Crystals that contain aluminium, calculated elastic constant C12, volume per atom, elastic constant C44 and Debye temperature

The table lists elastic constant C12, volume per atom, elastic constant C44 and Debye temperature for 8 crystals that contain aluminium. All values were calculated with r2SCAN in the unnamed plane-wave code.

```
crystal      structure  C12 (GPa)  volume per atom (Å³)  C44 (GPa)  elastic Debye temperature (K)
Al2FeRh        Heusler        126                  12.4        137                          606.2
Al6Cu3PtRu2     P4/mmm        128                  13.3        107                          439.5
TiAlCu2           P4mm        122                  13.6        105                          396.7
AlCu2Ag          P-3m1        105                  13.9         43                          328.6
AlCuPt2          I-4m2        204                  14.0         37                          240.1
TiAlIr            I4mm         97                  14.9        110                          395.4
NbAl10W           P312         69                  15.5        103                          585.8
Zr3Al            Pm-3n         60                  21.3         45                          352.8
```

In most cases, the crystal with the higher elastic constant C12 has the smaller volume per atom. The tendency does not hold for AlCuPt2 and Al2FeRh. Here AlCuPt2 has the higher elastic constant C12, 204 GPa against 126 GPa, but a larger volume per atom, 14.0 Å³ against 12.4 Å³. Zr3Al and Al2FeRh mark the two ends of the volume per atom range. The value is 21.3 Å³ for Zr3Al and 12.4 Å³ for Al2FeRh.